For 14 point defects in crystals that contain indium, the defect formation energy and density of states near the Fermi level were calculated with LDA, using VASP 6.6.1, and are listed below.

```
crystal     crystal structure                                                                defect  defect formation energy (eV)  DOS within 0.4 eV of the Fermi level (states/eV per atom)
Ti2InN               P6_3/mmc                                   In-on-Ti antisite, cell of 32 atoms                          4.08                                                      0.493
InBP2                     R3m                       B-on-P antisite (3-fold site), cell of 28 atoms                          1.87                                                      0.151
In2SiS                    R3m                                           S vacancy, cell of 27 atoms                          2.19                                                      0.297
GaInTe2                  R-3m                                          Ga vacancy, cell of 27 atoms                          0.15                                                      0.353
Ti2InAg                  P4mm                                          Ag vacancy, cell of 31 atoms                          1.11                                                      0.988
Ga2InSbAs2               P3m1                                     Ga interstitial, cell of 25 atoms                          1.65                                                      0.126
YIn3N4                  Pm-3m                    N vacancy (next to 4 In and 2 Y), cell of 31 atoms                          1.68                                                      0.101
Ti4AlInC2               P-6m2                                          In vacancy, cell of 31 atoms                          2.51                                                      0.493
AlInSbN                   R3m                                      F interstitial, cell of 29 atoms                         -3.66                                                      0.236
LiInO                    Cmmm  O vacancy, −0.8% biaxial strain in the (110) plane, cell of 23 atoms                          2.47                                                      0.168
GaInSb2                  P3m1                                   In-on-Ga antisite, cell of 36 atoms                         -0.01                                                      0.057
In3Sb              Cu3Au type                                      O interstitial, cell of 33 atoms                         -2.45                                                      0.452
In2Bi                P6_3/mmc                    Bi-on-In antisite (14-fold site), cell of 36 atoms                          0.06                                                      0.467
InAgAu3                  P3m1     In-on-Au antisite (next to 3 Ag, 6 Au and 2 In), cell of 30 atoms                         -0.08                                                      0.323
```

In this set, the defect formation energy does not follow the density of states near the Fermi level in any clear way. The mean defect formation energy is -1.12 eV among the 4 crystals that contain antimony and 1.60 eV among the others. The defect formation energy ranges from -3.66 eV for the F interstitial in AlInSbN to 4.08 eV for the In-on-Ti antisite in Ti2InN. Defect energies are given for neutral defects, with atoms exchanged with the pure elements.